### Table of minimum direct gap, electron affinity, surface energy and ionisation energy for films with (11-20) faces that contain arsenic

Calculated with r2SCAN in GPAW, the minimum direct gap, electron affinity, surface energy and ionisation energy of 11 films with (11-20) faces that contain arsenic are collected in the table below.

```
crystal,crystal structure,film,minimum direct gap (eV),electron affinity (eV),surface energy (J/m²),ionisation energy (eV)
RbAsF6(11-20),R-3,11.4 Å,6.505,3.4,0.1,9.89
CsAsF6(11-20),R-3,3.7 Å,6.727,2.7,0.1,9.45
AlGaInAs3(11-20),P3m1,4.2 Å,2.131,3.6,0.5,5.62
In3AsPN(11-20),P3m1,4.0 Å,1.875,3.7,0.4,5.57
Al2GaAs3(11-20),P3m1,6.0 Å,0.818,4.9,0.9,5.54
Al3AsPN(11-20),P3m1,7.3 Å,1.739,3.8,0.4,5.51
GaAs(11-20),wurtzite,8.1 Å,1.990,3.7,0.6,5.48
AlInAs2(11-20),R3m,8.4 Å,1.695,3.9,0.7,5.44
AlGaBAs3(11-20),P3m1,9.6 Å,1.125,4.3,0.6,5.23
Ga2SbAs(11-20),P3m1,8.3 Å,1.512,3.8,0.5,5.18
AlGa2Sb2As(11-20),P3m1,8.5 Å,1.290,4.0,0.6,5.04
```

Minimum direct gap and electron affinity tend to move in opposite directions here: a larger electron affinity mostly comes with a smaller minimum direct gap. AlInAs2(11-20) and Ga2SbAs(11-20) go against this tendency. The electron affinity of AlInAs2(11-20) is larger (3.9 eV against 3.8 eV), but its minimum direct gap is larger (1.695 eV against 1.512 eV). A mean minimum direct gap of 1.466 eV is found for the 6 crystals that contain aluminium, against 3.722 eV for the others. The largest minimum direct gap in the table belongs to CsAsF6(11-20) (6.727 eV), the smallest to Al2GaAs3(11-20) (0.818 eV).